This table gives calculated densities for 16 crystals of space group Cm that contain phosphorus. The method is MACE-MPA-0, and the calculations were done in MACE. No calculation lies behind the mean atomic mass. It follows directly from the formula. Such calculations leave open whether every one of these crystals can be made. Some of them exist only on paper.

```
crystal        density (g/cm³)  mean atomic mass (u)
TaNbP2                   9.009                    84
Al5In2Sb4AsP2            4.288                    71
In2AsP                   4.956                    84
In6BiSb2P3               5.375                   103
AlIn3P4                  4.105                    62
Ga2In2SbP3               4.663                    73
In8SbAsP6                4.817                    81
AlB3P2N2                 2.989                    19
Ga3InAsP3                4.453                    61
Al2GaP3                  2.869                    36
Ca2Si2AsP2Br3            3.128                    51
B6AsP2N3                 3.658                    20
Al3BP4                   2.402                    27
In5As4P                  5.178                    90
Al4In2As3P3              3.812                    55
La2TaPO8                 6.782                    51
```

Where the mean atomic mass is higher, the density is mostly higher too. Compare Ga2In2SbP3 with La2TaPO8. With 73 u against 51 u, Ga2In2SbP3 has the higher mean atomic mass. Its density, however, is lower, at 4.663 g/cm³ against 6.782 g/cm³. Ga2In2SbP3 is less dense than La2TaPO8 despite its heavier atoms. Each atom simply takes up more room, 26.0 Å³ against 12.6 Å³. TaNbP2 has the highest density in the table, 9.009 g/cm³. The lowest density belongs to Al3BP4, at 2.402 g/cm³. Splitting the table helps here. The 3 crystals that contain boron have a mean density of 3.016 g/cm³, the others one of 4.880 g/cm³.